Overview of point defects in crystals that contain germanium with calculated substitution energy and maximum gap near the Fermi level

The table lists the substitution energy and maximum gap near the Fermi level of 8 point defects in crystals that contain germanium, calculated with PBE in VASP 6.6.1.

```
crystal     crystal structure                      defect  substitution energy (eV)  max. gap near the Fermi level (eV)
SiGeN2O                    Cm  Al-doped, cell of 30 atoms                     1.518                                3.14
Si4Ge                    R-3m  Al-doped, cell of 30 atoms                     0.705                                0.35
Si5Ge                    P3m1  Al-doped, cell of 36 atoms                     0.639                                0.32
SiGe2Sn3N8               Imm2  Ga-doped, cell of 28 atoms                     0.521                                0.76
Si3Ge2                    R3m  Al-doped, cell of 40 atoms                     0.390                                0.25
Si5GeN8                   I-4  Ce-doped, cell of 28 atoms                     0.334                                1.09
Si2Ge3SnN8                 Pm   V-doped, cell of 28 atoms                    −1.050                                1.18
GeO2                     C2/m  Nb-doped, cell of 36 atoms                    −3.090                                1.47
```

Across these crystals, knowing the substitution energy tells little about the maximum gap near the Fermi level. The highest substitution energy belongs to Al-doped SiGeN2O (1.518 eV), the lowest to Nb-doped GeO2 (−3.090 eV).

Each defect is neutral, and its energy is given for exchange of atoms with the pure elements.